### Results for crystals that contain phosphorus: band gap and effective hole mass

The table below lists band gap and effective hole mass for 8 crystals that contain phosphorus. All values were calculated at the AM05 level with Quantum ESPRESSO.

```
crystal  structure  band gap (eV)  hole mass (mₑ)
InP       wurtzite           0.67            0.15
Al4As3P       P3m1           1.60            0.31
GaP       wurtzite           1.29            0.25
CaP2C         R-3m           0.74            0.22
BP        wurtzite           0.83            0.36
KZnP         P-6m2           0.89            0.24
AlP       wurtzite           1.86            0.44
CaLiP        P-62m           1.29            0.32
```

Of the crystals listed, AlP has the largest effective hole mass, at 0.44 mₑ, and InP the smallest, at 0.15 mₑ. In general, the band gap is larger where the effective hole mass is larger. The relation is a tendency, not a rule. The tendency does not hold for BP compared with GaP. With a larger effective hole mass (0.36 mₑ, against 0.25 mₑ for GaP), BP has a smaller band gap, 0.83 eV against 1.29 eV. No monotonic change of the effective hole mass is found in the series BP 0.36 mₑ, AlP 0.44 mₑ, GaP 0.25 mₑ, InP 0.15 mₑ.